Listed below are 12 crystals that contain gallium together with their bulk modulus, estimated Vickers hardness, transverse speed of sound and formation energy, as calculated with PET-OMAD-S using UPET.

| crystal | structure | bulk modulus (GPa) | estimated Vickers hardness (GPa) | transverse speed of sound (km/s) | formation energy (eV/atom) |
|---|---|---|---|---|---|
| AlGa2In2N5 | C222_1 | 160.90 | 11.26 | 3.500 | −0.50 |
| Ga4Sb3P | Amm2 | 53.96 | 4.36 | 2.325 | −0.15 |
| AlGaAsP | I2_12_12_1 | 73.53 | 6.01 | 3.189 | −0.42 |
| Al2Ga4Sb3P3 | P3m1 | 60.22 | 4.50 | 2.572 | −0.19 |
| GaP | P4_2/mnm | 73.51 | 5.25 | 2.969 | −0.32 |
| Al2Ga4P3N3 | P3m1 | 112.82 | 8.36 | 3.592 | −0.48 |
| AlGaIn4Sb6 | P3m1 | 43.69 | 3.23 | 1.980 | −0.07 |
| Ga2In4As3P3 | P3m1 | 61.45 | 4.46 | 2.413 | −0.22 |
| Ga5SbAs4 | Imm2 | 59.91 | 5.47 | 2.595 | −0.26 |
| GaAlN2 | Cm | 189.33 | 16.13 | 4.747 | −1.05 |
| Al2GaAsP2 | I-4m2 | 76.18 | 6.12 | 3.447 | −0.46 |
| GaB2N3 | Imm2 | 290.86 | 33.78 | 6.699 | −0.91 |

The table shows a tendency for the formation energy to be lower in crystals whose estimated Vickers hardness is higher. One counterexample is Al2Ga4Sb3P3, whose estimated Vickers hardness of 4.50 GPa is higher than that of Ga2In4As3P3 (4.46 GPa). Its formation energy of −0.19 eV/atom is nevertheless higher than the −0.22 eV/atom found for Ga2In4As3P3.